Using VASP 6.6.1 with PBE+D3, the effective hole mass, effective electron mass and band gap were calculated for 11 crystals of three elements. The table below shows what came out. Unlike the other columns, the mean atomic mass needs no calculation of this kind. We can work it out from the formula alone.

```
crystal         hole mass (mₑ)  mean atomic mass (u)  electron mass (mₑ)  band gap (eV)
CaMg4O5 (Immm)           0.833                  21.7               0.348          4.178
Mg4CdO5 (Immm)           1.803                  29.0               0.320          2.322
ZnSiN2 (R-3m)            0.673                  30.4               0.431          2.272
Na3IO (Pm-3m)            1.258                  42.4               0.268          2.115
Na3BrO (Pm-3m)           1.431                  33.0               0.301          1.941
SrSnO3 (Pnma)            2.027                  50.9               0.404          1.848
Ga4AsP3 (Amm2)           0.172                  55.8               0.116          1.226
BiHS (P4/nmm)            0.493                  80.7               0.168          0.432
In4Se3S (P3m1)           0.143                  91.0               0.083          0.378
In5AsP4 (I-4)            0.078                  77.3               0.029          0.355
B2SbP (R3m)              0.256                  43.6               0.314          0.350
```

The effective hole mass spans a range from 0.078 mₑ for In5AsP4 up to 2.027 mₑ for SrSnO3. These are the smallest and largest values in the table. In this table, a larger effective electron mass mostly comes with a larger effective hole mass. We should read this as a tendency, since not every pair of crystals follows it. We can see an exception when we compare ZnSiN2 with Mg4CdO5. ZnSiN2 has the larger effective electron mass (0.431 mₑ against 0.320 mₑ), and yet its effective hole mass of 0.673 mₑ is smaller than the 1.803 mₑ of Mg4CdO5. Looking only at the effective electron mass, we could hardly tell Mg4CdO5 (0.320 mₑ) from B2SbP (0.314 mₑ). Their effective hole mass, however, is clearly different, with 1.803 mₑ for Mg4CdO5 and 0.256 mₑ for B2SbP.